Calculated bulk modulus and minimum direct gap, crystals of space group P6_3mc

This data set holds 8 crystals of space group P6_3mc with their bulk modulus and minimum direct gap, all calculated with rVV10 using the unnamed code.

\begin{tabular}{lrr}
\hline
crystal & bulk modulus (GPa) & minimum direct gap (eV) \\
\hline
GaInS2 & 32.5 & 0.6 \\
NiO2 & 80.3 & 1.0 \\
In2SeS & 29.2 & 0.2 \\
WTeSe & 46.6 & 1.2 \\
ZnPbS2 & 45.5 & 1.5 \\
MoTeSe & 45.6 & 1.1 \\
ZnPbTe2 & 31.6 & 1.0 \\
CdI2 & 20.4 & 2.1 \\
\hline
\end{tabular}

The bulk modulus and the minimum direct gap showed no clear relation in this table. At the two ends of the range of minimum direct gap stood CdI2 with 2.1 eV and In2SeS with 0.2 eV. The 3 crystals that contain sulfur averaged 0.8 eV in minimum direct gap, while all other crystals averaged 1.3 eV.